### Computed maximum gap near the Fermi level, maximum atomic spin moment and distance to the site's neighbours for point defects in crystals that contain oxygen

The table below lists the maximum gap near the Fermi level, maximum atomic spin moment and distance to the site's neighbours of 15 point defects in crystals that contain oxygen, all calculated with PBEsol in VASP.

| crystal | crystal structure | defect | max. gap near the Fermi level (eV) | max. spin moment of an atom (μB) | mean distance to neighbours (Å) |
|---|---|---|---|---|---|
| LuScTi2O7 | C2 | 16.7% V | 2.74 | 0.83 | 1.81 |
| ZnBe3O4 | I-42m | Li-doped, +0.5% biaxial strain in the (001) plane, cell of 40 atoms | 4.12 | 0.12 | 1.86 |
| HfTi3O8 | Cm | 12.5% N | 0.69 | 0.50 | 1.92 |
| SrSnO3 | R-3 | Al-doped, cell of 30 atoms | 2.77 | 0.14 | 1.97 |
| Fe2S3O12 | R-3 | Co-doped, cell of 34 atoms | 0.46 | 4.04 | 1.98 |
| MgZn2CdO4 | Amm2 | Mn-doped, cell of 32 atoms | 0.34 | 4.18 | 2.01 |
| HfTiO4 | P2_1/m | 6.25% F | 3.28 | 0.48 | 2.02 |
| LiTaO3 | Cmcm | Sn-doped, cell of 30 atoms | 2.89 | 0.50 | 2.04 |
| GaInO3 | R3c | 25% Zn | 1.52 | 0.14 | 2.09 |
| InGaZnO4 | R3m | 6.25% N | 0.91 | 0.37 | 2.13 |
| ZrHfO4 | Pc | Cu-doped, cell of 24 atoms | 3.34 | 0.38 | 2.13 |
| YAlO3 | R-3c | 12.5% Cd | 4.45 | 0.11 | 2.14 |
| LuAlO3 | R3c | 12.5% Cd | 4.10 | 0.09 | 2.17 |
| Sc3InO6 | Cm | 11.1% Zn | 3.41 | 0.17 | 2.18 |
| MgZnO2 | C2/m | Ag-doped, cell of 36 atoms | 1.12 | 0.36 | 2.26 |

On the whole, maximum atomic spin moment and maximum gap near the Fermi level pull in opposite directions here: where the maximum atomic spin moment is larger, the maximum gap near the Fermi level is usually smaller. Exceptions exist. For Cu-doped ZrHfO4, the maximum atomic spin moment is 0.38 μB and the maximum gap near the Fermi level 3.34 eV, for GaInO3 with 25% Zn they are 0.14 μB and 1.52 eV, so the maximum atomic spin moment of Cu-doped ZrHfO4 is larger while its maximum gap near the Fermi level is larger.